The table lists maximum gap near the Fermi level and change in volume per atom for 11 point defects in crystals that contain zirconium, calculated with r2SCAN in the unnamed plane-wave code.

\begin{tabular}{lrrrr}
\hline
crystal & crystal structure & defect & max. gap near the Fermi level (eV) & change in volume (\%) \\
\hline
SrZrTeO6 & P312 & Ti-doped, cell of 54 atoms & 3.277 & -1.070 \\
Ba2ZrTiO6 & Amm2 & Sr-doped, cell of 40 atoms & 3.265 & -0.665 \\
Ba2ZrO4 & I4/mmm & Sc-doped, cell of 35 atoms & 3.727 & -0.462 \\
ZrSe2 & P2\_1/c & 6.25\% Nb & 0.352 & -0.224 \\
Ba2ZrSnO6 & Fm-3m & Nb-doped, cell of 40 atoms & 3.516 & -0.100 \\
ZrPdSn & half-Heusler & In-doped, cell of 24 atoms & 0.552 & 0.238 \\
ZrO2 & P4\_2/nmc & Sn-doped, cell of 48 atoms & 4.654 & 0.436 \\
Zr2HfTiO8 & I-4 & In-doped, cell of 48 atoms & 3.915 & 0.679 \\
ScZrAgSe4 & Imma & Lu-doped, cell of 28 atoms & 0.529 & 0.952 \\
Zr3TiO8 & P-43m & 12.5\% N & 2.915 & 1.251 \\
BaZrO3 & cubic perovskite & P-doped, cell of 40 atoms & 1.407 & 3.026 \\
\hline
\end{tabular}

Across the table, maximum gap near the Fermi level and change in volume per atom vary without a clear relation. At 4.654 eV, the maximum gap near the Fermi level of Sn-doped ZrO2 is the largest maximum gap near the Fermi level in the table. At 0.352 eV, that of ZrSe2 with 6.25% Nb is the smallest maximum gap near the Fermi level. For the 8 crystals that contain oxygen, the maximum gap near the Fermi level averages 3.335 eV. The remaining crystals average 0.478 eV.